In this exercise we work with 10 indium vacancies in crystals that contain arsenic, whose maximum shift of a host atom and outward shift of the neighbours were computed at the PBEsol level in the unnamed code.

| crystal | crystal structure | defect | max. shift of a host atom (Å) | mean outward shift of neighbours (Å) |
|---|---|---|---|---|
| Al2In2AsP3 | Cm | In vacancy (site 2 of 2), +0.5% biaxial strain in the (001) plane, cell of 47 atoms | 0.384 | −0.207 |
| In7As6P | R3 | In vacancy (site 1 of 3), cell of 27 atoms | 0.385 | −0.343 |
| In2AsP | P-4m2 | In vacancy, cell of 31 atoms | 0.469 | −0.355 |
| In7As5P2 | R3m | In vacancy (site 2 of 7), cell of 41 atoms | 0.381 | −0.373 |
| AlGa3In2As6 | Cm | In vacancy (site 2 of 2), cell of 35 atoms | 0.525 | −0.389 |
| In4SbAs3 | Cm | In vacancy (site 5 of 6), cell of 31 atoms | 0.671 | −0.435 |
| Ga3In4As7 | R3m | In vacancy (site 3 of 4), cell of 41 atoms | 0.451 | −0.443 |
| Al5In2Sb6As | Cm | In vacancy (site 2 of 2), cell of 27 atoms | 0.520 | −0.454 |
| In2SbAs | P-4m2 | In vacancy, cell of 31 atoms | 0.595 | −0.456 |
| GaIn4Sb3As2 | Cm | In vacancy (site 4 of 4), cell of 29 atoms | 0.655 | −0.521 |

Next, set maximum shift of a host atom against outward shift of the neighbours. On the whole, the crystals with a larger maximum shift of a host atom are those with a smaller outward shift of the neighbours. Compare the In vacancy in In7As6P with the In vacancy in In7As5P2. With 0.385 Å against 0.381 Å, the In vacancy in In7As6P has the larger maximum shift of a host atom, and still its outward shift of the neighbours is larger: −0.343 Å against −0.373 Å. At the top of the range stands the In vacancy in In4SbAs3, with a maximum shift of a host atom of 0.671 Å. At the bottom stands the In vacancy in In7As5P2, with 0.381 Å. Among the crystals, 4 contain antimony. Their mean maximum shift of a host atom is 0.610 Å, while that of the others is 0.432 Å.